**Calculated formation energy and density of crystals that contain platinum**

The formation energy and density of 13 crystals that contain platinum were calculated with PET-OMat-S in UPET 0.3.1 and are tabulated below.

```
crystal         structure  formation energy (eV/atom)  density (g/cm³)
Al3Cu2Pt             Fmm2                      -0.333             7.76
Ni2PtSi2Ge             Pm                      -0.376             9.18
Ni3PtGe4               Pm                      -0.331             9.46
La2AuPt3Si3Sn          P1                      -0.880            10.25
Pd4Pt2Si3            Amm2                      -0.712            11.34
CoPt3Si2Ge2          P4mm                      -0.376            11.86
PdPtP               P-62m                      -0.391            12.30
Ag3Pt                Cmmm                       0.005            12.56
PtMo3          Cu3Au type                      -0.095            12.88
PtRu3                Immm                       0.381            13.97
Ni2PdPt2               Cm                      -0.045            14.82
PtRu2               P-62m                       0.055            15.30
AuPt               P4/mmm                       0.007            19.49
```

Crystals with a higher formation energy generally have a higher density. Although the formation energy of Al3Cu2Pt is higher than that of Pd4Pt2Si3 (-0.333 eV/atom against -0.712 eV/atom), its density is lower (7.76 g/cm³ against 11.34 g/cm³). The density averages 10.17 g/cm³ among the 3 crystals that contain germanium and 13.07 g/cm³ among the rest. Al3Cu2Pt has the lowest density (7.76 g/cm³), and AuPt the highest (19.49 g/cm³).